**Table: mean nearest-neighbour distance and longitudinal speed of sound of crystals with the rock-salt structure that contain selenium**

The following table covers 6 crystals with the rock-salt structure that contain selenium. It shows their calculated mean nearest-neighbour distance and longitudinal speed of sound, obtained with PBEsol in SIESTA.

```
crystal  mean nearest-neighbour distance (Å)  longitudinal speed of sound (km/s)
ScSe                                    2.71                                 5.4
CaSe                                    2.94                                 5.1
GeSe                                    2.82                                 4.7
CdSe                                    2.82                                 4.1
SnSe                                    3.00                                 4.0
PbSe                                    3.07                                 3.3
```

Sorting the rows by longitudinal speed of sound reveals a pattern. Crystals whose longitudinal speed of sound is higher tend to have a mean nearest-neighbour distance that is smaller, though not in every case. CaSe and CdSe go against this tendency. CaSe has the higher longitudinal speed of sound of the two (5.1 km/s and 4.1 km/s), but its mean nearest-neighbour distance of 2.94 Å is larger than that of CdSe, which is 2.82 Å. Of all the crystals here, PbSe has the largest mean nearest-neighbour distance, with 3.07 Å. The smallest mean nearest-neighbour distance is found for ScSe, with 2.71 Å.